Calculated volume per atom and density of crystals of space group Cmme

The following table gives calculated values of volume per atom and density for 7 crystals of space group Cmme. The calculations were carried out in UPET at the PET-OMat-S level. The column giving the mean atomic mass is determined by the formula of each crystal rather than by the calculations.

```
crystal   mean atomic mass (u)  volume per atom (Å³)  density (g/cm³)
VMoSi4                    43.2                13.252            5.414
SrAl3Ga                   47.7                22.290            3.550
CoCu                      61.2                11.437            8.891
AlMo                      61.5                15.777            6.469
NiCu3                     62.3                11.563            8.952
Li3TlSe2                  63.9                32.320            3.281
Mg3BiAs                   71.4                27.489            4.311
```

As a rule, though not without exceptions, the crystals with a higher density are those with a smaller volume per atom. One pair that departs from this trend is AlMo and VMoSi4. Although the density of AlMo is higher (6.469 g/cm³ compared with 5.414 g/cm³), its volume per atom of 15.777 Å³ is larger than the 13.252 Å³ found for VMoSi4. Although AlMo has the larger volume per atom, it is the denser of the two, because its atoms are heavier on average: 61.5 u against 43.2 u for VMoSi4. As density is the mean atomic mass divided by the volume per atom, this difference in mass accounts for the result. The volume per atom spans a range from 11.437 Å³ for CoCu up to 32.320 Å³ for Li3TlSe2.